The table below lists the lattice parameter c and formation energy of 8 crystals of space group I-42d, all calculated with AM05 in VASP 6.6.1.

```
crystal,c (Å),formation energy (eV/atom)
LiAlTe2,11.794,-0.653
GaCuS2,10.497,-0.555
MgSiAs2,10.642,-0.279
Ga2GeS,11.316,-0.274
Ga2GeSe,11.582,-0.271
GaAgTe2,12.181,-0.251
GaAuTe2,12.287,-0.204
SiSnAs2,7.954,0.088
```

The lattice parameter c and the formation energy show no clear relation to each other here.